Computed change in volume per atom and distance to the site's neighbours for point defects in crystals that contain copper

This table covers 13 point defects in crystals that contain copper. Its columns give the change in volume per atom and distance to the site's neighbours, computed with MACE-MPA-0 using MACE.

```
crystal     crystal structure                                                               defect  change in volume (%)  mean distance to neighbours (Å)
MgAl2Cu                  Cmcm                                                             12.5% Au                   1.4                           2.6903
Al4Ni3Cu                 R-3m                                                             6.25% Ga                   0.2                           2.6837
Al2CuRu                  Cmme                                           Co-doped, cell of 32 atoms                  -0.2                           2.6682
AlCu6Ir                P4/mmm                                           Ru-doped, cell of 32 atoms                  -0.1                           2.6192
Cu2O                    Pn-3m                                            P-doped, cell of 48 atoms                  -0.2                           1.9808
InCuAgPt                 Pmmm                                                               25% Zn                   0.7                           2.8660
Cu                        hcp                   2.78% Zn, −1.2% biaxial strain in the (0001) plane                   0.2                           2.5533
Mn6FeCu                  Pm-3                                                             16.7% Hf                  12.8                           2.7389
GaCuTe2                 I-42d  Co-doped, +1.6% biaxial strain in the (001) plane, cell of 32 atoms                  -0.2                           2.5701
Al2CuAsSe2              I-4m2                                           Br-doped, cell of 30 atoms                   1.4                           2.8761
Na2CuP                   Cmcm                                            C-doped, cell of 32 atoms                  -1.5                           1.8825
Cu3PSe4                 I-42m                                           Sb-doped, cell of 40 atoms                   2.3                           2.6281
Cu2ZnSnSe4                I-4                                                               20% Cr                  -1.3                           2.4477
```

In the table, Mn6FeCu with 16.7% Hf has the largest change in volume per atom. That value is 12.8 %. At the other end sits C-doped Na2CuP, with -1.5 %. Put the change in volume per atom next to the distance to the site's neighbours. Where the change in volume per atom is larger, the distance to the site's neighbours is mostly larger as well. Compare Cu with 2.78% Zn with Co-doped Al2CuRu. The change in volume per atom is 0.2 % for Cu with 2.78% Zn and -0.2 % for Co-doped Al2CuRu. The distance to the site's neighbours is 2.5533 Å for Cu with 2.78% Zn and 2.6682 Å for Co-doped Al2CuRu. So here the trend breaks, since the distance to the site's neighbours of Cu with 2.78% Zn is smaller.